Shear modulus and Poisson's ratio of crystals that contain copper

Listed below are the shear modulus and Poisson's ratio of 11 crystals that contain copper, as calculated with LDA in CP2K 2026.2. The mean atomic mass is taken from the formula of each crystal rather than from the calculations.

| crystal | mean atomic mass (u) | shear modulus (GPa) | Poisson's ratio |
|---|---|---|---|
| CuTe (Pmmn) | 95.57 | 14.2 | 0.288 |
| CuPbO2 (P4mm) | 75.69 | 30.0 | 0.293 |
| InCuBr4 (P2/m) | 83.00 | 10.7 | 0.314 |
| Cu2HgSiTe4 (Ama2) | 108.27 | 23.3 | 0.326 |
| AlGaCuAgTe4 (I-4) | 97.32 | 22.2 | 0.327 |
| InCuSeS (Cc) | 72.35 | 26.5 | 0.342 |
| CuInS2 (I-42d) | 60.62 | 28.5 | 0.344 |
| InCuSeS (Pmm2) | 72.35 | 25.8 | 0.346 |
| CuI2 (P4_2/nmc) | 105.78 | 7.1 | 0.360 |
| CuAgHgSnSe4 (I-4) | 100.83 | 18.5 | 0.367 |
| CuO (zinc blende) | 39.77 | 18.6 | 0.448 |

Of all crystals here, CuTe comes out with the lowest Poisson's ratio, 0.288. At the other end is CuO, with 0.448. Knowing the Poisson's ratio of a crystal here does not tell you much about its mean atomic mass. Among the entries, 3 crystals contain tellurium. Their Poisson's ratio averages 0.314, and that of the other crystals 0.352.

Bear in mind that some of these crystals exist only on paper, and calculations like these don't show which ones can be made.